# Table of mean nearest-neighbour distance and density for crystals of space group Pmma

Calculations with PBEsol in Quantum ESPRESSO gave the mean nearest-neighbour distance and density of the 16 crystals of space group Pmma shown below. The column of mean atomic mass derives from composition alone.

```
crystal	mean nearest-neighbour distance (Å)	density (g/cm³)	mean atomic mass (u)
SiC	1.86	3.1	20.05
KNaNb2O6	2.14	4.6	34.39
SnSiO4	1.71	2.6	35.13
TiMoN2	2.14	7.4	42.96
ZrNbN2	2.23	8.0	53.04
Fe2CoNi	2.47	8.8	57.33
Ti2CoPd	2.53	7.8	65.27
ZrTiGe2	2.69	6.9	71.09
TaNbN2	2.19	12.0	75.47
TiPd	2.71	8.5	77.14
TaNbP2	2.51	8.9	83.95
MgPb	3.20	7.6	115.75
InAu3O2	2.09	11.0	122.95
InAu3S2	2.39	8.0	128.31
InAu3Se2	2.51	8.8	143.95
OsRe	2.69	22.0	188.22
```

The highest density in the table belongs to OsRe (22.0 g/cm³), the lowest to SnSiO4 (2.6 g/cm³). Where the density is higher, the mean atomic mass is mostly higher too.

An exception is Fe2CoNi. With a higher density than MgPb (8.8 g/cm³ and 7.6 g/cm³), it has the lower mean atomic mass (57.33 u and 115.75 u). The volume per atom of MgPb is 25.22 Å³, that of Fe2CoNi is 10.82 Å³. Since density is mean atomic mass over volume per atom, the larger volume makes MgPb less dense than Fe2CoNi, despite its heavier atoms. Along InAu3O2 11.0 g/cm³, InAu3S2 8.0 g/cm³, InAu3Se2 8.8 g/cm³, where a single element is replaced by the one below it in the same group, the density follows no single direction.